### Crystals of space group Pm: volume per atom and Poisson's ratio

The table lists the volume per atom and Poisson's ratio of 9 crystals of space group Pm, all calculated with PET-MAD-S 1.6 in UPET 0.3.1.

```
crystal         volume per atom (Å³)  Poisson's ratio
Mg3Zn5Te8                       30.4            0.307
ScAl2InN4                       12.6            0.304
NbW2CN2                         11.2            0.294
Al2GaIn2Sb3As2                  28.7            0.279
Al2Ga4In2As5N3                  18.8            0.275
Al6In2As5N3                     18.3            0.275
LaZr3Si4                        19.5            0.234
HfTaC2                          11.7            0.232
Ga2In2SeS3                      23.9            0.198
```

Of all entries, Mg3Zn5Te8 shows the highest Poisson's ratio and Ga2In2SeS3 the lowest, with 0.307 and 0.198 respectively. The Poisson's ratio gives no clear indication of the volume per atom here.